**Calculated defect formation energy, outward shift of the neighbours and maximum shift of a host atom for a set of point defects in crystals that contain cadmium**

Calculations with GPAW at the PBEsol level supply the defect formation energy, outward shift of the neighbours and maximum shift of a host atom of the 10 point defects in crystals that contain cadmium assembled in the table.

```
crystal   crystal structure                                                                 defect  defect formation energy (eV)  mean outward shift of neighbours (Å)  max. shift of a host atom (Å)
MgCdF4                 Cmmm  Mg vacancy, +1.5% biaxial strain in the (010) plane, cell of 23 atoms                         11.87                                   0.3                            0.3
CdHgTeSe               Pmm2                                    Te-on-Hg antisite, cell of 32 atoms                          1.95                                   0.1                            0.5
HgCdSe2               P-4m2                                    Hg-on-Cd antisite, cell of 32 atoms                          0.66                                   0.0                            0.0
In2CdSe4                I-4                                    In-on-Cd antisite, cell of 35 atoms                          0.72                                   0.0                            0.1
Li2CdGe             Heusler                                           Ge vacancy, cell of 31 atoms                          0.87                                   0.0                            0.1
CdHgSnS4                I-4                                    Cd-on-Hg antisite, cell of 35 atoms                         -0.81                                   0.0                            0.0
CdHg2S3                P3m1                             Hg vacancy (site 1 of 2), cell of 23 atoms                          2.63                                  -0.2                            0.2
CdZnS2                 P3m1                             Cd vacancy (site 3 of 3), cell of 35 atoms                          3.67                                  -0.2                            0.2
Cd2SeS                  R3m                    Cd vacancy (next to 1 S and 3 Se), cell of 27 atoms                          3.39                                  -0.3                            0.3
ZnCd5Te6               P31m                             Te vacancy (site 1 of 3), cell of 35 atoms                          2.58                                  -0.3                            1.2
```

The Hg vacancy in CdHg2S3 and the Te vacancy in ZnCd5Te6 have nearly the same defect formation energy, 2.63 eV and 2.58 eV, but clearly different maximum shifts of a host atom, 0.2 Å and 1.2 Å. The data suggest that the maximum shift of a host atom is generally larger in crystals whose defect formation energy is higher. A counterexample is provided by the Cd vacancy in CdZnS2, whose defect formation energy is higher than that of the Te-on-Hg antisite in CdHgTeSe (3.67 eV against 1.95 eV) while its maximum shift of a host atom is smaller (0.2 Å against 0.5 Å). The defects are neutral, and their energies refer to atoms exchanged with the pure elements.